## Crystals of space group Pnma that contain oxygen: computed volume per atom and density

We calculate the volume per atom and density of 13 crystals of space group Pnma that contain oxygen with CHGNet 0.3.0, using the chgnet package, and collect the results in the table below.

```
crystal	volume per atom (Å³)	density (g/cm³)
TiO2	16.7	2.65
Ca2SiO4	14.1	2.89
LiV2O5	12.2	3.21
SrCO3	13.5	3.62
MgSiO3	8.4	3.98
Al2GeO4F2	10.5	4.01
LiFeAsO4	11.7	4.09
FeHO2	8.9	4.12
ScGaO3	10.4	5.20
SrNbO3	13.5	5.61
SrSnO3	13.8	6.14
LaGaO3	12.2	6.97
ScBiO3	13.4	7.48
```

The volume per atom does not follow the density in any clear way across these crystals. The density follows from two numbers: the mean atomic mass in u and the volume per atom in Å³. Their quotient, multiplied by 1.6605, is the density in g/cm³.